# Computed minimum optical phonon frequency, volume per atom and density of crystals that contain zinc

Below are PET-OMat-S+D3(BJ) values of minimum optical phonon frequency, volume per atom and density for 10 crystals that contain zinc, obtained with UPET.

| crystal | min. optical phonon at Γ (cm⁻¹) | volume per atom (Å³) | density (g/cm³) |
|---|---|---|---|
| MgZn3O4 (I-42m) | 134.35 | 12.068 | 4.9 |
| Zn2SeS (P3m1) | 43.42 | 21.050 | 4.8 |
| ZnCu2GeSe4 (I-4) | 53.77 | 21.605 | 5.6 |
| ZnBeTeSe (P3m1) | 55.21 | 22.189 | 5.3 |
| Zn3CdSe2S2 (P3m1) | 35.57 | 22.396 | 4.9 |
| ZnHg2S3 (I-4m2) | 20.55 | 23.578 | 6.6 |
| Zn4Te2SeS (P-42m) | 52.84 | 24.499 | 5.3 |
| Zn2HgTe3 (P3m1) | 22.21 | 30.411 | 6.5 |
| ZnCdTe2 (P3m1) | 28.74 | 31.387 | 5.7 |
| ZnPbTe2 (P6_3mc) | 14.04 | 34.090 | 6.4 |

Where the volume per atom is larger, the density is usually higher too. ZnCdTe2 and ZnHg2S3 run against this trend. The volume per atom of ZnCdTe2 is larger (31.387 Å³ against 23.578 Å³), but its density is lower (5.7 g/cm³ against 6.6 g/cm³). Density is the mean atomic mass divided by the volume per atom. With mass in u and volume in Å³, multiplying by 1.6605 gives g/cm³.